Comparing crystals that contain fluorine by band gap, shear modulus and maximum atomic spin moment

None of the numbers below were measured. The band gap, shear modulus and maximum atomic spin moment of these 10 crystals that contain fluorine were calculated with PBE in GPAW.

```json
[
  {"crystal": "RbKMn2F6", "structure": "Fm-3m", "band gap (eV)": 2.54, "shear modulus (GPa)": 25, "max. spin moment of an atom (μB)": 4.48},
  {"crystal": "RbMnF3", "structure": "cubic perovskite", "band gap (eV)": 2.70, "shear modulus (GPa)": 26, "max. spin moment of an atom (μB)": 4.48},
  {"crystal": "KMnF3", "structure": "cubic perovskite", "band gap (eV)": 2.37, "shear modulus (GPa)": 26, "max. spin moment of an atom (μB)": 4.40},
  {"crystal": "MnF2", "structure": "P4_2/mnm", "band gap (eV)": 2.11, "shear modulus (GPa)": 26, "max. spin moment of an atom (μB)": 4.44},
  {"crystal": "CoF2", "structure": "P4_2/mnm", "band gap (eV)": 0.56, "shear modulus (GPa)": 33, "max. spin moment of an atom (μB)": 2.59},
  {"crystal": "ZrNiF6", "structure": "Fm-3m", "band gap (eV)": 1.68, "shear modulus (GPa)": 34, "max. spin moment of an atom (μB)": 1.75},
  {"crystal": "RbVF3", "structure": "cubic perovskite", "band gap (eV)": 1.67, "shear modulus (GPa)": 35, "max. spin moment of an atom (μB)": 2.55},
  {"crystal": "MgMnF4", "structure": "Cmmm", "band gap (eV)": 2.26, "shear modulus (GPa)": 35, "max. spin moment of an atom (μB)": 4.48},
  {"crystal": "RbNiF3", "structure": "cubic perovskite", "band gap (eV)": 1.47, "shear modulus (GPa)": 40, "max. spin moment of an atom (μB)": 1.61},
  {"crystal": "NiF2", "structure": "P4_2/mnm", "band gap (eV)": 1.29, "shear modulus (GPa)": 40, "max. spin moment of an atom (μB)": 1.65}
]
```

There is a clear tendency here for a higher shear modulus to come with a smaller maximum atomic spin moment. Not every crystal fits. MgMnF4 has a shear modulus of 35 GPa and KMnF3 one of 26 GPa, so the shear modulus of MgMnF4 is higher. Yet the maximum atomic spin moment of MgMnF4 is larger: 4.48 μB against 4.40 μB. On average, the shear modulus is 28 GPa for the 5 crystals that contain manganese and 36 GPa for the others.